# Results for crystals that contain nitrogen: formation energy and band gap

The following table gives the formation energy and band gap for 8 crystals that contain nitrogen. The values are results of PBEsol calculations run in Quantum ESPRESSO 7.5. Unlike the other columns, the mean atomic mass is derived from the formula alone and not from the calculations.

```
crystal	structure	mean atomic mass (u)	formation energy (eV/atom)	band gap (eV)
ZrTiN2	R3m	42	-1.5426	0.000
YScInN3	Cmmm	48	-1.2201	0.505
Al3Ga4N7	R3m	33	-0.9921	2.440
Al2Ga3N5	Cm	33	-0.9507	2.541
ScInBN3	Cm	35	-0.6750	1.650
GaIn3N4	P3m1	59	-0.1205	0.000
Ge3P2N2	P2_1/m	44	0.1473	0.167
MgAgN	half-Heusler	49	0.1696	0.000
```

As a rule, though not without exceptions, a larger band gap is accompanied by a lower mean atomic mass. A counterexample is provided by YScInN3 and ZrTiN2. The former has the larger band gap, 0.505 eV as opposed to 0.000 eV, but the higher mean atomic mass, 48 u as opposed to 42 u. Taken as a group, the 3 crystals that contain gallium have a mean band gap of 1.660 eV, against 0.464 eV for the rest of the table. The band gaps reported here are from PBEsol, which usually gives smaller values than measurement.